**Calculated product of resistivity and mean free path, basal-plane thermal expansion coefficient at 300 K, c-axis Drude plasma energy and elastic constant C33 of crystals of two elements**

Here are 9 crystals of two elements, each with its product of resistivity and mean free path, basal-plane thermal expansion coefficient at 300 K, c-axis Drude plasma energy and elastic constant C33 as calculated using PBEsol in Quantum ESPRESSO.

| crystal | structure | resistivity × mean free path (×10⁻¹⁶ Ω m²) | basal-plane thermal expansion coefficient at 300 K (×10⁻⁶/K) | c-axis Drude plasma energy (eV) | C33 (GPa) |
|---|---|---|---|---|---|
| MoC | WC type | 16.076 | 3.9 | 4.0 | 901.6 |
| CuIr | WC type | 6.218 | 7.1 | 4.5 | 403.3 |
| RhTe | NiAs type | 10.025 | 14.4 | 6.5 | 233.8 |
| PdSb | NiAs type | 10.114 | 11.7 | 6.6 | 186.8 |
| NbW2 | I4/mmm | 9.174 | 4.4 | 6.8 | 453.8 |
| NbRh | P4/mmm | 5.635 | 9.6 | 7.8 | 405.8 |
| NbIr | P4/mmm | 5.699 | 7.4 | 7.9 | 465.4 |
| IrRu | WC type | 4.982 | 5.2 | 8.1 | 720.6 |
| Al3Cu | I4/mmm | 6.179 | 20.8 | 10.1 | 186.4 |

A higher elastic constant C33 tends to go with a smaller basal-plane thermal expansion coefficient at 300 K in this table. One pair that breaks the pattern is RhTe and PdSb. Although RhTe has a higher elastic constant C33 (233.8 GPa, compared with 186.8 GPa for PdSb), its basal-plane thermal expansion coefficient at 300 K is larger (14.4 ×10⁻⁶/K, compared with 11.7 ×10⁻⁶/K). PdSb (186.8 GPa) and Al3Cu (186.4 GPa) are a near match in elastic constant C33. In basal-plane thermal expansion coefficient at 300 K, however, they stand well apart, at 11.7 ×10⁻⁶/K and 20.8 ×10⁻⁶/K.